### Films that contain gold compared by work function and density of states near the Fermi level

Here 6 films that contain gold appear with their work function and density of states near the Fermi level, each computed with r2SCAN+rVV10 using VASP. The calculations start from structures already relaxed with PBE.

```json
[
  {"crystal": "In2Au(100)", "crystal structure": "P4/nmm", "film": "8.9 Å", "work function (eV)": 4.32, "DOS within 0.2 eV of the Fermi level (states/eV per atom)": 0.41},
  {"crystal": "AgAuBi(111)", "crystal structure": "–", "film": "8 Å, Ag at the surface", "work function (eV)": 4.62, "DOS within 0.2 eV of the Fermi level (states/eV per atom)": 0.44},
  {"crystal": "AuBi2(111)", "crystal structure": "–", "film": "8 Å, Bi at the surface", "work function (eV)": 4.13, "DOS within 0.2 eV of the Fermi level (states/eV per atom)": 0.42},
  {"crystal": "SrAu2(11-20)", "crystal structure": "P6/mmm", "film": "7.2 Å", "work function (eV)": 3.53, "DOS within 0.2 eV of the Fermi level (states/eV per atom)": 0.28},
  {"crystal": "AuBiSb(111)", "crystal structure": "–", "film": "8 Å, Sb at the surface", "work function (eV)": 4.63, "DOS within 0.2 eV of the Fermi level (states/eV per atom)": 0.50},
  {"crystal": "Zr2Au(100)", "crystal structure": "I4/mmm", "film": "8.3 Å", "work function (eV)": 3.49, "DOS within 0.2 eV of the Fermi level (states/eV per atom)": 0.97}
]
```

The density of states near the Fermi level and the work function show no clear relation in this table. The mean work function is 4.46 eV for the 3 crystals that contain bismuth and 3.78 eV for all others.